Table of bulk modulus, elastic constant C11 and lattice parameter a for crystals of the CsCl type

I ran MACE-MPA-0 calculations in MACE 0.3.16 for 16 crystals of the CsCl type, and the table gives the bulk modulus, elastic constant C11 and lattice parameter a that came out of them.

| crystal | bulk modulus (GPa) | C11 (GPa) | a (Å) |
|---|---|---|---|
| TiRu | 231.8 | 418 | 3.0768 |
| FeRu | 210.9 | 260 | 2.9642 |
| FeRh | 198.1 | 230 | 3.0165 |
| TiFe | 175.0 | 341 | 2.9554 |
| MoSb | 170.1 | 313 | 3.3080 |
| BeNi | 168.3 | 252 | 2.6185 |
| MnPd | 147.4 | 164 | 3.1208 |
| HfPd | 137.2 | 163 | 3.3270 |
| HfMn | 127.2 | 237 | 3.1721 |
| ScAl | 85.1 | 122 | 3.3947 |
| ScAg | 71.7 | 100 | 3.4451 |
| YHg | 62.8 | 83 | 3.7291 |
| MgSc | 50.0 | 69 | 3.5938 |
| LiIn | 27.8 | 40 | 3.3935 |
| SrHg | 26.8 | 46 | 4.0325 |
| LiMg | 24.2 | 32 | 3.4377 |

I find the highest bulk modulus for TiRu, 231.8 GPa, and the lowest for LiMg, 24.2 GPa. Crystals with a higher elastic constant C11 mostly have a higher bulk modulus as well. The tendency does not hold for TiFe and FeRu. The elastic constant C11 of TiFe is 341 GPa and that of FeRu is 260 GPa, but the bulk modulus of TiFe, 175.0 GPa, is lower than the 210.9 GPa of FeRu. The mean bulk modulus is 194.7 GPa for the 3 crystals that contain iron and 102.3 GPa for all other crystals here.